For 10 crystals that contain nitrogen, the volume per atom and minimum direct gap were computed with optB88-vdW. The program used was VASP. The table summarises the results. The mean atomic mass is included for comparison. It is fixed by the formula and is not a computed result.

```json
[
  {"crystal": "AlBN2 (P-6m2)", "volume per atom (Å³)": 11.383, "mean atomic mass (u)": 16, "minimum direct gap (eV)": 2.37},
  {"crystal": "MgGeN2 (Pna2_1)", "volume per atom (Å³)": 12.146, "mean atomic mass (u)": 31, "minimum direct gap (eV)": 2.57},
  {"crystal": "Ca2ZnN2 (I4/mmm)", "volume per atom (Å³)": 15.963, "mean atomic mass (u)": 35, "minimum direct gap (eV)": 1.02},
  {"crystal": "Al2InN3 (I-4m2)", "volume per atom (Å³)": 12.187, "mean atomic mass (u)": 35, "minimum direct gap (eV)": 1.71},
  {"crystal": "InBN2 (R3m)", "volume per atom (Å³)": 10.732, "mean atomic mass (u)": 38, "minimum direct gap (eV)": 0.81},
  {"crystal": "AgNO2 (Imm2)", "volume per atom (Å³)": 13.428, "mean atomic mass (u)": 38, "minimum direct gap (eV)": 1.58},
  {"crystal": "Y2AlN3 (P6_3mc)", "volume per atom (Å³)": 15.681, "mean atomic mass (u)": 41, "minimum direct gap (eV)": 2.35},
  {"crystal": "YN (P6_3/mmc)", "volume per atom (Å³)": 17.137, "mean atomic mass (u)": 51, "minimum direct gap (eV)": 1.02},
  {"crystal": "Sr2ZnN2 (I4/mmm)", "volume per atom (Å³)": 19.072, "mean atomic mass (u)": 54, "minimum direct gap (eV)": 0.77},
  {"crystal": "LaN (P6_3/mmc)", "volume per atom (Å³)": 21.471, "mean atomic mass (u)": 76, "minimum direct gap (eV)": 0.46}
]
```

Of the crystals in the table, LaN has the largest volume per atom, 21.471 Å³, and InBN2 has the smallest, 10.732 Å³. There is a general tendency for the volume per atom to be larger where the mean atomic mass is higher. The tendency does not hold for every pair. Compare InBN2 and MgGeN2: InBN2 has the higher mean atomic mass (38 u against 31 u), while its volume per atom is smaller (10.732 Å³ against 12.146 Å³).